The table below gives the maximum gap near the Fermi level and maximum atomic spin moment of 13 point defects in crystals that contain oxygen. All values were obtained from B3LYP calculations carried out in VASP. The crystal structures used in these calculations had previously been relaxed with PBE.

| crystal | crystal structure | defect | max. gap near the Fermi level (eV) | max. spin moment of an atom (μB) |
|---|---|---|---|---|
| ScBiO3 | R3c | Mn-doped, cell of 30 atoms | 3.433 | 3.69 |
| Ti3MnO8 | P6_3mc | Sn-doped, cell of 24 atoms | 3.833 | 2.98 |
| K3Ta2NbO9 | P-3m1 | Ta vacancy, cell of 29 atoms | 0.998 | 0.89 |
| BaSrTi2O6 | R3m | Ti vacancy (site 1 of 2), cell of 29 atoms | 2.001 | 0.84 |
| CsBe2BO3F2 | R32 | B vacancy, cell of 35 atoms | 4.536 | 0.78 |
| SnSiO4 | Cmmm | Nb-doped, cell of 24 atoms | 2.196 | 0.77 |
| ZrO2 | P4_2/nmc | 12.5% Ta | 4.206 | 0.71 |
| ZrHfO4 | P-4m2 | Hf vacancy, cell of 23 atoms | 2.928 | 0.68 |
| WMoO6 | P4mm | 16.7% N | 0.278 | 0.52 |
| MgRh2O4 | spinel | Cu-doped, cell of 56 atoms | 1.821 | 0.50 |
| HfTi2GeO8 | P2/m | O vacancy (next to 1 Hf and 2 Ti), cell of 23 atoms | 1.953 | 0.45 |
| SiO2 | C2 | 25% Ag | 3.502 | 0.39 |
| Ba2LaSbO6 | R-3 | P-doped, cell of 40 atoms | 2.029 | 0.34 |

The maximum gap near the Fermi level gives no useful indication of the maximum atomic spin moment for the crystals listed here.